**Calculated density and volume per atom of crystals of three elements**

For 7 crystals of three elements, the density and volume per atom were calculated with MACE-MPA-0, using MACE 0.3.16, and are collected in the following table. The column with the mean atomic mass is given by the formula alone and is not a calculated result.

```
crystal  structure  mean atomic mass (u)  density (g/cm³)  volume per atom (Å³)
Ta2WC3      I4/mmm                 96.96            14.71                10.943
TbGaAs       P-6m2                101.19             7.93                21.186
Nb2As3P       C2/m                 73.59             6.95                17.595
AlInO3         R3c                 37.96             5.97                10.553
Si2SnC3       P3m1                 35.15             4.70                12.419
AlIn4P5       Imm2                 64.11             4.20                25.354
MgSc2C2      P-6m2                 27.65             3.04                15.089
```

A tendency can be seen for the mean atomic mass to be higher where the density is higher. This does not hold for Ta2WC3 and TbGaAs. The density of Ta2WC3 is higher (14.71 g/cm³ against 7.93 g/cm³), but its mean atomic mass is lower, at 96.96 u against 101.19 u. The heavier atoms of TbGaAs would by themselves give a higher density. This is outweighed, however, by a volume per atom of 21.186 Å³, against 10.943 Å³ for Ta2WC3, and since density is mean atomic mass divided by volume per atom, TbGaAs ends up the less dense of the two. Of all crystals listed, Ta2WC3 has the highest density, at 14.71 g/cm³, and MgSc2C2 the lowest, at 3.04 g/cm³.